11 crystals with the wurtzite structure, lattice parameter c and volume per atom. All values calculated with MS2 in VASP.

```
crystal   c (Å)  volume per atom (Å³)
InSb     7.5562                 34.54
CdSe     7.0590                 28.72
InAs     7.0723                 28.30
MgSe     6.8075                 26.17
InP      6.8520                 25.73
CdS      6.7751                 25.42
InN      5.7331                 15.65
HfN      5.5706                 14.44
NbN      6.0187                 12.99
TaN      6.1098                 12.83
AlN      4.9731                 10.36
```

The largest volume per atom belongs to InSb, at 34.54 Å³. The smallest belongs to AlN, at 10.36 Å³. The table shows a tendency toward a larger volume per atom in crystals with a larger lattice parameter c. Compare TaN and InN: lattice parameter c 6.1098 Å against 5.7331 Å, volume per atom 12.83 Å³ against 15.65 Å³. Here the larger lattice parameter c comes with a volume per atom that is smaller. The mean volume per atom is 13.25 Å³ among the 5 crystals that contain nitrogen and 28.15 Å³ among the others.